# Elastic constant C11 and elastic constant C33 of crystals of space group R3m

I calculated the elastic constant C11 and elastic constant C33 of 14 crystals of space group R3m with PET-MAD-S 1.6+D3(BJ), using UPET 0.3.1, and the values are collected in the table below.

| crystal | C11 (GPa) | C33 (GPa) |
|---|---|---|
| SiPbCS | 92 | 24.90 |
| Cd7Se2S5 | 84 | 88.58 |
| ZnAlPS | 143 | 155.26 |
| AlIn6As7 | 100 | 111.07 |
| Ga5SbAs4 | 119 | 131.40 |
| SiSnC2 | 350 | 428.58 |
| SnPbSbP | 54 | 25.63 |
| AlIn4Sb2P3 | 97 | 109.67 |
| BiSb3Te5Se | 65 | 38.96 |
| Zn2BeHg2Te5 | 73 | 95.96 |
| Al4GaSb5 | 93 | 99.96 |
| Si6SnC7 | 420 | 490.03 |
| SiPbP2 | 95 | 29.73 |
| GaAgTeS | 77 | 75.58 |

Where the elastic constant C33 is higher, the elastic constant C11 is mostly higher as well. One case that goes against this is Zn2BeHg2Te5 and SiPbP2: Zn2BeHg2Te5 has the higher elastic constant C33 of the two (95.96 GPa against 29.73 GPa), yet its elastic constant C11 of 73 GPa is lower than the 95 GPa of SiPbP2.